Calculated band gap and effective hole mass of crystals of four elements

We begin with a table of 8 crystals of four elements. It shows the band gap and effective hole mass of each crystal, calculated in SIESTA with RPBE. The geometry of each crystal was fixed in advance by a relaxation with PBE. It is worth knowing that RPBE usually gives band gaps smaller than those found in measurements.

\begin{tabular}{lrrr}
\hline
crystal & structure & band gap (eV) & hole mass (mₑ) \\
\hline
BaSr2P2O8 & R-3m & 5.48 & 2.165 \\
ScTaSi2O8 & I-4 & 3.48 & 1.579 \\
YTaSi2O8 & I-4 & 3.33 & 1.647 \\
LaTaSi2O8 & I-4 & 3.04 & 1.275 \\
Sr3Hf2SnO9 & P4/mmm & 2.67 & 1.387 \\
ScNbSn2O6 & Amm2 & 2.41 & 0.615 \\
Al2Ga4As3P3 & P3m1 & 0.98 & 0.222 \\
Ga2In3As2P3 & Imm2 & 0.39 & 0.090 \\
\hline
\end{tabular}

Among these crystals, the band gap is largest for BaSr2P2O8 and smallest for Ga2In3As2P3, with values of 5.48 eV and 0.39 eV respectively. In most cases, a crystal whose effective hole mass is larger also has a band gap that is larger. The tendency does not hold for every pair. Compare YTaSi2O8 and ScTaSi2O8: YTaSi2O8 has the larger effective hole mass (1.647 mₑ against 1.579 mₑ), while its band gap is smaller (3.33 eV against 3.48 eV). In the series ScTaSi2O8 3.48 eV, YTaSi2O8 3.33 eV, LaTaSi2O8 3.04 eV, a single element is replaced by the next one down its group, and each replacement lowers the band gap.